Computed cohesive energies for crystals that contain aluminium

Using VASP with RPA@HF, we computed the cohesive energies of 13 crystals that contain aluminium, and the table reports the results. The crystal structures had been relaxed with r2SCAN before these calculations. The mean atomic mass in the table is not a result of the calculations but follows directly from the formula.

```
crystal    structure  mean atomic mass (u)  cohesive energy (eV/atom)
Al2O3           R-3c                    20                        6.1
LiAlO2          R-3m                    16                        5.4
AlN        rock salt                    20                        5.3
LiAlO2           R3m                    16                        5.1
Al6AsN5         P31m                    26                        5.0
Al3InN4        P-43m                    31                        4.8
Be2AlCuS4      I-42m                    30                        4.1
LiAlS2         I-42d                    25                        4.0
BeAl2SiP4      I-42m                    27                        3.9
AlAgS2          P3m1                    50                        3.6
Al3InAs4        Amm2                    62                        3.3
AlPSe2S2          C2                    47                        3.2
AlAgSe2         P3m1                    73                        3.2
```

Crystals with a higher cohesive energy tend to have a lower mean atomic mass, although the trend is not strict. Compared with LiAlO2 (R3m), Al2O3 has a higher cohesive energy (6.1 eV/atom versus 5.1 eV/atom) but a mean atomic mass that is higher (20 u versus 16 u), contrary to the general tendency. The tendency likewise fails for Al3InN4 and LiAlS2. At 4.8 eV/atom, the cohesive energy of Al3InN4 is higher than the 4.0 eV/atom of LiAlS2, while its mean atomic mass, at 31 u, is higher than that of LiAlS2 (25 u). Averaged over the 3 crystals that contain oxygen, the cohesive energy is 5.5 eV/atom. For the remaining crystals, the average is 4.0 eV/atom.